### The calculated band gap, volume per atom and maximum zone-centre phonon frequency without LO shift of a set of crystals that contain tellurium

What follows is a set of 6 crystals that contain tellurium, with the band gap, volume per atom and maximum zone-centre phonon frequency without LO shift of each worked out by calculation with PBE+D3 in GPAW.

| crystal | structure | band gap (eV) | volume per atom (Å³) | max. phonon at Γ, no LO shift (cm⁻¹) |
|---|---|---|---|---|
| InTe | rock salt | 0.000 | 30.052 | 81.2 |
| HgCdTe2 | P-4m2 | 0.000 | 34.710 | 147.5 |
| ZnCdTe2 | P3m1 | 0.780 | 31.263 | 173.4 |
| ZnTe | wurtzite | 1.309 | 28.304 | 181.0 |
| Ga4Te3S | P3m1 | 0.487 | 28.751 | 291.4 |
| Li2Te | antifluorite | 2.438 | 21.931 | 310.9 |

Where the maximum zone-centre phonon frequency without LO shift is higher, the band gap is usually larger as well. One pair that breaks the pattern is Ga4Te3S and ZnCdTe2. Although Ga4Te3S has a higher maximum zone-centre phonon frequency without LO shift (291.4 cm⁻¹, compared with 173.4 cm⁻¹ for ZnCdTe2), its band gap is smaller (0.487 eV, compared with 0.780 eV).